### Crystals of space group P-6m2 compared by minimum optical phonon frequency and volume per atom

Below are minimum optical phonon frequency and volume per atom of 7 crystals of space group P-6m2. None of the values is measured. They were computed in SIESTA with LDA.

```
crystal  min. optical phonon at Γ (cm⁻¹)  volume per atom (Å³)
PtIr3                               65.9                 14.19
VPBr                                42.9                 17.03
TiMoS4                              36.6                 17.15
NbPBr                               32.7                 19.00
TaPBr                               31.5                 18.66
GeSnC2                            −218.4                 16.69
WPF                               −322.9                 14.15
```

No clear trend links the minimum optical phonon frequency to the volume per atom here. Take VPBr 42.9 cm⁻¹, NbPBr 32.7 cm⁻¹, TaPBr 31.5 cm⁻¹. Only one element differs, each a row further down the same group. The minimum optical phonon frequency drops at every step.

Some phonon frequencies in the table are negative. These are imaginary frequencies. They mean the structure is not stable in this form.